## Crystals of space group P3m1: density, formation energy, band gap and lattice parameter a

The density, formation energy, band gap and lattice parameter a listed here for 7 crystals of space group P3m1 are calculated values. We obtained them with WC in ABINIT.

\begin{tabular}{lrrrr}
\hline
crystal & density (g/cm³) & formation energy (eV/atom) & band gap (eV) & a (Å) \\
\hline
AlGa2SbAs2 & 4.9 & -0.2271 & 0.00 & 4.1238 \\
LiInTe2 & 5.4 & -0.4878 & 0.35 & 4.2458 \\
CdZnS2 & 4.6 & -0.6974 & 1.27 & 3.9346 \\
AlSbP2 & 3.5 & -0.0414 & 0.00 & 3.8368 \\
Si5Ge & 2.9 & 0.0071 & 0.44 & 3.8661 \\
AlInP2 & 3.7 & -0.3725 & 1.36 & 4.0003 \\
AlGa2As2P & 4.4 & -0.4012 & 0.96 & 3.9572 \\
\hline
\end{tabular}

- As a rule, the density is higher where the lattice parameter a is larger. This is a tendency, not a strict law.
- AlInP2 and CdZnS2 go against this tendency. AlInP2 has the larger lattice parameter a of the two (4.0003 Å against 3.9346 Å), yet its density (3.7 g/cm³) is lower than that of CdZnS2 (4.6 g/cm³).
- LiInTe2 has the largest lattice parameter a in the table, at 4.2458 Å. The smallest lattice parameter a belongs to AlSbP2, at 3.8368 Å.